Here are the calculated minimum direct gaps of 10 crystals that contain phosphorus. Method: DD-RSH-CAM, run in VASP 6.6.1. All crystal structures had been relaxed with r2SCAN before these calculations. The mean atomic mass was not computed. It is taken from each formula.

\begin{tabular}{lrrr}
\hline
crystal & structure & mean atomic mass (u) & minimum direct gap (eV) \\
\hline
Li2CuPS4 & I-4 & 30 & 4.226 \\
Al2GaAsP2 & Imm2 & 43 & 2.456 \\
Al2GaSbP2 & Imm2 & 51 & 1.427 \\
MgSnAsP & I2\_12\_12\_1 & 62 & 1.668 \\
ScPSe2S2 & C2 & 50 & 2.297 \\
Al2GaP2N & Imm2 & 33 & 1.587 \\
LiZnP & half-Heusler & 34 & 2.628 \\
Mg2PN3 & Cmc2\_1 & 20 & 6.910 \\
B5As4P & R3m & 38 & 3.469 \\
InP & zinc blende & 73 & 1.191 \\
\hline
\end{tabular}

Of all crystals here, Mg2PN3 has the largest minimum direct gap (6.910 eV) and InP the smallest minimum direct gap (1.191 eV). In most cases, the crystal with the larger minimum direct gap has the lower mean atomic mass. Al2GaAsP2 is an exception. Its minimum direct gap is larger than that of Al2GaP2N (2.456 eV against 1.587 eV), but its mean atomic mass is higher (43 u against 33 u).